## Survey of maximum gap near the Fermi level, change in volume per atom and distance to the site's neighbours in point defects in crystals that contain aluminium

Each row gives the calculated maximum gap near the Fermi level, change in volume per atom and distance to the site's neighbours for one of 11 point defects in crystals that contain aluminium. The calculations used r2SCAN, run in VASP 6.6.1.

\begin{tabular}{lrrrrr}
\hline
crystal & crystal structure & defect & max. gap near the Fermi level (eV) & change in volume (\%) & mean distance to neighbours (Å) \\
\hline
Al4AsP3 & I-42m & Sn-doped, −0.5\% biaxial strain in the (001) plane, cell of 32 atoms & 0.55 & 1.65 & 2.6117 \\
AlInCu2O4 & P2/m & Cl-doped, cell of 32 atoms & 1.04 & 3.25 & 2.5734 \\
AlAs & zinc blende & In-doped, cell of 32 atoms & 1.80 & 1.33 & 2.6094 \\
Al2Ga3As2P3 & Cm & 25\% Mg & 1.56 & 1.43 & 2.5338 \\
Al2GaIn2Sb5 & Cm & 16.7\% Hg & 0.62 & -0.37 & 2.7875 \\
ZnAl2S4 & I-4 & 25\% Ge & 1.77 & 2.72 & 2.4003 \\
AlGaAg2Te4 & I-4 & Ge-doped, cell of 32 atoms & 0.39 & 0.91 & 2.7483 \\
AlIn3O6 & R3 & 8.33\% Ge & 2.27 & -0.94 & 1.9680 \\
Sc3AlN4 & R-3m & Sn-doped, cell of 32 atoms & 0.75 & 2.13 & 2.1932 \\
K2Al2Sb2O7 & P-3m1 & Pb-doped, cell of 26 atoms & 3.00 & 1.64 & 2.0928 \\
AlInAs2 & P-4m2 & Zn-doped, cell of 32 atoms & 1.14 & -0.09 & 2.4713 \\
\hline
\end{tabular}

A larger maximum gap near the Fermi level generally goes with a smaller distance to the site's neighbours. Compare In-doped AlAs and Sn-doped Sc3AlN4. The maximum gap near the Fermi level is larger for In-doped AlAs (1.80 eV) than for Sn-doped Sc3AlN4 (0.75 eV), while the distance to the site's neighbours is larger for In-doped AlAs (2.6094 Å) than for Sn-doped Sc3AlN4 (2.1932 Å). The largest distance to the site's neighbours in the table belongs to Al2GaIn2Sb5 with 16.7% Hg (2.7875 Å), the smallest to AlIn3O6 with 8.33% Ge (1.9680 Å).